Computed bulk modulus and lattice thermal conductivity at 300 K of crystals of space group P3m1

The table below lists the bulk modulus and lattice thermal conductivity at 300 K of 11 crystals of space group P3m1, all calculated with PBEsol in VASP.

| crystal | bulk modulus (GPa) | lattice thermal conductivity at 300 K (W/(m K)) |
|---|---|---|
| Si3Ge | 87.54 | 59.42 |
| GaIn2P3 | 70.63 | 33.69 |
| Zn2Cd2TeS3 | 59.23 | 1.88 |
| AlIn3Sb4 | 41.47 | 8.54 |
| Al6SbAs3P2 | 72.07 | 23.29 |
| MgCdTe2 | 38.76 | 4.59 |
| Cd3TeS2 | 52.29 | 4.58 |
| Al4Sb3As | 56.79 | 21.94 |
| GaB2Sb3 | 78.03 | 28.07 |
| Zn3Te2S | 55.98 | 7.67 |
| InCuSe2 | 59.32 | 5.02 |

A higher bulk modulus tended to go with a higher lattice thermal conductivity at 300 K in this set. Against this tendency, Zn2Cd2TeS3 had a higher bulk modulus than AlIn3Sb4 (59.23 GPa against 41.47 GPa) but a lattice thermal conductivity at 300 K that was lower (1.88 W/(m K) against 8.54 W/(m K)). The tendency was also broken by InCuSe2 and Al4Sb3As. At 59.32 GPa, the bulk modulus of InCuSe2 was higher than the 56.79 GPa of Al4Sb3As, but the lattice thermal conductivity at 300 K of InCuSe2, at 5.02 W/(m K), was lower than the 21.94 W/(m K) found for Al4Sb3As. Si3Ge gave the highest bulk modulus of all the crystals listed (87.54 GPa), and MgCdTe2 gave the lowest bulk modulus (38.76 GPa).